Calculated effective hole mass and density for crystals that contain hydrogen

This table holds calculated effective hole mass and density for 11 crystals that contain hydrogen. The method was r2SCAN+rVV10, run in VASP. One column is different: the mean atomic mass is taken from the formula, not from the calculations.

| crystal | structure | hole mass (mₑ) | density (g/cm³) | mean atomic mass (u) |
|---|---|---|---|---|
| H4CN2O | P-42_1m | 4.62 | 1.462 | 7.51 |
| CaH2O2 | P-3m1 | 1.27 | 2.348 | 14.82 |
| AlHO2 | Pmn2_1 | 1.18 | 3.577 | 15.00 |
| NiH2O2 | P-3m1 | 1.26 | 4.140 | 18.54 |
| MoH3F3 | R3m | 1.53 | 4.513 | 22.28 |
| Na2CaH2Cl2 | P4/mmm | 1.16 | 1.627 | 22.71 |
| K2HF | P4/mmm | 1.24 | 2.069 | 24.55 |
| InHO2 | Pmn2_1 | 1.10 | 6.168 | 36.96 |
| LaHS | P4/nmm | 0.50 | 5.287 | 57.33 |
| LuHS | P4/nmm | 0.72 | 8.079 | 69.35 |
| PbHCl2 | P2_1/c | 1.23 | 4.526 | 69.78 |

On the whole, a crystal with a higher mean atomic mass has a smaller effective hole mass. This is a tendency, not a law. Compare PbHCl2 and InHO2. PbHCl2 has the higher mean atomic mass, 69.78 u against 36.96 u. But its effective hole mass, 1.23 mₑ, is larger than the 1.10 mₑ of InHO2. H4CN2O has the largest effective hole mass in the table, at 4.62 mₑ. LaHS has the smallest effective hole mass, at 0.50 mₑ.